This table presents the change in volume per atom and distance to the site's neighbours of 8 phosphorus-doped crystals. The values were computed with PBE+D3(BJ) using CP2K 2026.2.

| crystal | crystal structure | defect | change in volume (%) | mean distance to neighbours (Å) |
|---|---|---|---|---|
| Al2GaSb3 | P3m1 | P-doped, cell of 24 atoms | -2.840 | 2.449 |
| CdTe | P3_121 | P-doped, cell of 24 atoms | -2.767 | 2.533 |
| Se | P3_121 | P-doped, cell of 27 atoms | -2.757 | 2.337 |
| Sn3SeS5 | P3m1 | P-doped, cell of 36 atoms | -1.381 | 2.599 |
| Cd4Te3Se | R3m | P-doped, cell of 32 atoms | -1.050 | 2.529 |
| Ge3Sn | P3m1 | P-doped, cell of 36 atoms | -0.295 | 2.559 |
| Ge2Sn | P-3m1 | P-doped, cell of 24 atoms | -0.205 | 2.507 |
| Si3Ge2C | I-4m2 | P-doped, cell of 30 atoms | 3.263 | 2.423 |

- Knowing the distance to the site's neighbours of a crystal in the table gives little indication of its change in volume per atom.
- The extremes of the change in volume per atom in this set are P-doped Si3Ge2C, at 3.263 %, and P-doped Al2GaSb3, at -2.840 %, the former being the largest and the latter the smallest.
- Those 3 crystals in the table that contain germanium average 0.921 % in change in volume per atom, while the others average -2.159 %.